Mean nearest-neighbour distance and formation energy of crystals of space group P4/mmm

The table below lists the mean nearest-neighbour distance and formation energy of 20 crystals of space group P4/mmm, as calculated with PBE in VASP 6.6.1. The mean atomic mass is taken from the chemical formula and does not depend on the calculations.

```
crystal,mean atomic mass (u),mean nearest-neighbour distance (Å),formation energy (eV/atom)
LiZn,36,2.69,-0.1555
NbV3C4,37,2.06,-0.4744
Sr2TiVO6,37,2.10,-2.9535
Ca2NbSbO6,39,2.19,-2.2507
VBrO2,41,2.01,-1.6231
La2Al8Ni,50,2.83,-0.3593
Ba2ScNbO6,51,2.19,-3.0713
Ba2NbCoO6,52,2.16,-2.3923
BaZr2SnO6,53,2.27,-2.8181
RbHf2AlS6,66,2.52,-1.1804
SrHf2PbO6,75,2.24,-2.9680
Ba2CuTeO2,83,2.56,-1.6751
ScHfCo2,85,2.71,-0.4064
Ti2MnIr,86,2.60,-0.6976
TiMo5,88,2.73,-0.0908
La2AsN,92,2.91,-1.0808
Ge3SnTe4,106,3.00,-0.1065
Nb6PdPt,107,2.83,-0.2140
TiTa2Nb2Ru5,110,2.70,-0.3593
GaPt6Pb,181,2.78,-0.2615
```

In general, a larger mean nearest-neighbour distance goes along with a higher formation energy in these crystals, with some exceptions. A counterexample appears with La2AsN and LiZn: with 2.91 Å against 2.69 Å, La2AsN has the larger mean nearest-neighbour distance, and still its formation energy is lower, at −1.0808 eV/atom compared with −0.1555 eV/atom.

Another case that does not follow the tendency involves BaZr2SnO6 and NbV3C4. The mean nearest-neighbour distance of BaZr2SnO6 is larger (2.27 Å against 2.06 Å), but its formation energy of −2.8181 eV/atom is lower than that of NbV3C4, which is −0.4744 eV/atom. Of the crystals in the table, TiMo5 has the highest formation energy, at −0.0908 eV/atom, and Ba2ScNbO6 the lowest formation energy, at −3.0713 eV/atom.